**Table of maximum atomic spin moment and maximum gap near the Fermi level for point defects in crystals that contain gallium**

Each row is one of 12 point defects in crystals that contain gallium. The columns give the maximum atomic spin moment and maximum gap near the Fermi level. These are calculated values, obtained with HSEsol in VASP. The crystal structures were relaxed with PBEsol before these calculations.

```
crystal	crystal structure	defect	max. spin moment of an atom (μB)	max. gap near the Fermi level (eV)
AlGaIn2O6	P-6m2	Cd-doped, cell of 30 atoms	0.113	2.851
Al2GaInO6	P-3m1	Cd-doped, cell of 40 atoms	0.337	2.797
LiGaS2	P3m1	Ga vacancy, cell of 35 atoms	0.830	1.341
AlGa2N3	Immm	Ti-doped, cell of 30 atoms	0.866	1.581
Sc2AlGaN4	P3m1	N vacancy (next to 1 Al and 3 Sc), cell of 31 atoms	0.124	1.577
GaAlN2	P3m1	C-doped, cell of 48 atoms	0.346	2.935
AlGaTe2	–	Si-doped, sheet, cell of 36 atoms	0.133	2.032
AlGaCu2O4	P-3m1	Al vacancy, cell of 31 atoms	0.264	1.287
GaIn3N4	P3m1	N vacancy (site 1 of 4), cell of 31 atoms	0.095	1.404
GaInAs2	R3m	Ga-on-As antisite (next to 1 Ga and 3 In), cell of 28 atoms	0.000	0.422
Al3GaB2N6	P31m	25% Hg	0.215	2.780
GaAl3N4	C222	Ga vacancy, −2.4% biaxial strain in the (110) plane, cell of 31 atoms	0.494	1.563
```

In this table, the maximum atomic spin moment says little about the maximum gap near the Fermi level. Mean maximum gap near the Fermi level: 2.156 eV for the 9 crystals that contain aluminium, 1.056 eV for the others.